Record of densities of states near the Fermi level for crystals that contain copper

For 13 crystals that contain copper, the densities of states near the Fermi level were calculated with WC using FLEUR MaX-R8.1. The results are tabulated below. Structures used here came from an earlier relaxation with PBEsol. Mean atomic masses were taken from the formulas, not from the calculations.

```
crystal                    DOS within 0.2 eV of the Fermi level (states/eV per atom)  mean atomic mass (u)
CuIr (P3m1)                                                                     0.82                 127.9
CuAg4AuSn2 (Amm2)                                                               0.27                 116.2
Cu2AuPdSn2 (I4mm)                                                               0.29                 111.3
CuAgPdSn (F-43m)                                                                0.32                  99.1
CoCuAg2 (Pmm2)                                                                  0.94                  84.6
Ni2Cu3AgSn2 (R3m)                                                               0.40                  81.7
NbCu (I4_1/amd)                                                                 1.09                  78.2
Ti2CuRu (P4/mmm)                                                                0.95                  65.1
ZnNiCu2 (P4/mmm)                                                                0.28                  62.8
NiCu3 (P4/mmm)                                                                  0.56                  62.3
Co3Cu (P-6m2)                                                                   0.98                  60.1
Al3Cu2 (P-3m1)                                                                  0.25                  41.6
SrCuH3 (cubic perovskite)                                                       0.05                  30.8
```

NbCu came out with the highest density of states near the Fermi level (1.09 states/eV per atom), while SrCuH3 had the lowest density of states near the Fermi level (0.05 states/eV per atom). No clear relation between the mean atomic mass and the density of states near the Fermi level was seen in this table. Averaged over the 4 crystals that contain tin, the density of states near the Fermi level was 0.32 states/eV per atom, against 0.66 states/eV per atom for the rest.